Lattice parameter a and density for a set of crystals of space group R-3m

Listed are 9 crystals of space group R-3m and their lattice parameter a and density. The calculations used PBE+D4 and were carried out in VASP.

```
crystal   a (Å)  density (g/cm³)
Sb        4.323            6.811
Bi2Te2Se  4.296            7.886
Sb2Te3    4.273            6.619
Bi2Se3    4.144            7.728
Sb2TeSe2  4.109            6.311
In2Se3    3.977            6.216
Sr2HN     3.788            4.053
CuCl2     3.489            3.779
Mg3ZnO4   3.000            4.408
```

Crystals with a larger lattice parameter a tend to have a higher density as well. Compare Sb with Bi2Te2Se. With 4.323 Å against 4.296 Å, Sb has the larger lattice parameter a. Its density, however, is lower, at 6.811 g/cm³ against 7.886 g/cm³. Splitting the table helps here. The 4 crystals that contain selenium have a mean density of 7.035 g/cm³, the others one of 5.134 g/cm³. Bi2Te2Se has the highest density in the table, 7.886 g/cm³. The lowest density belongs to CuCl2, at 3.779 g/cm³.